## Calculated electron affinity, ionisation energy and band gap of films that contain tellurium

Using VASP 6.6.1 with HSE06, I calculated the electron affinity, ionisation energy and band gap of 17 films that contain tellurium, and these are the values. I used structures that had been relaxed beforehand with PBEsol.

```
crystal            crystal structure                    film  electron affinity (eV)  ionisation energy (eV)  band gap (eV)
MgZnHgTe3(11-20)                P3m1                   4.5 Å                   3.053                    5.87            2.8
Mg3TeSeS(100)                   Imm2                  10.7 Å                   3.100                    6.05            3.0
Mg2TeSe(11-20)                     –  9 Å, Se at the surface                   3.134                    6.66            3.5
GaAgTe2(110)                   I-42d                   4.5 Å                   3.447                    6.06            2.6
BaTe3(100)                   P-42_1m                   4.0 Å                   3.474                    4.80            1.3
RbHfAgTe3(010)                P2_1/m                  12.5 Å                   3.510                    5.13            1.6
BeTe(110)                zinc blende                   9.9 Å                   3.514                    5.75            2.2
Sn2Pb3Te3Se2(010)               Imm2                   9.4 Å                   3.602                    4.38            0.8
HgCdTe2(11-20)                  P3m1                   9.2 Å                   3.792                    5.67            1.9
MgHg2Te2S(100)                  Imm2                   4.5 Å                   3.876                    5.72            1.8
Ge2BiSbTe5(010)                   Cm                  12.1 Å                   3.896                    4.92            1.0
Cd2HgTe2Se(11-20)               P3m1                   9.0 Å                   3.922                    5.73            1.8
AlCuTe2(110)                   I-42d                   8.5 Å                   4.011                    5.62            1.6
Ge3TeSeS(11-20)                 P3m1                   5.9 Å                   4.016                    4.87            0.9
LiSbTe2(100)                 P-42_1m                   7.3 Å                   4.084                    5.37            1.3
PbTe(110)                  rock salt                  11.5 Å                   4.178                    4.70            0.5
InTe(010)                       C2/m                   8.9 Å                   4.240                    5.29            1.1
```

Of all entries, InTe(010) shows the largest electron affinity, at 4.240 eV, while the smallest electron affinity belongs to MgZnHgTe3(11-20), at 3.053 eV. Most crystals with a larger electron affinity have a smaller band gap. This does not hold for AlCuTe2(110) and Sn2Pb3Te3Se2(010). With 4.011 eV against 3.602 eV, AlCuTe2(110) has the larger electron affinity, yet its band gap is larger: 1.6 eV against 0.8 eV. With an electron affinity of 3.447 eV for GaAgTe2(110) and 3.474 eV for BaTe3(100), the two are close, yet the band gap differs clearly: 2.6 eV against 1.3 eV. Split by whether they contain magnesium, the crystals give mean electron affinities of 3.291 eV (the 4 that do) and 3.822 eV (the rest).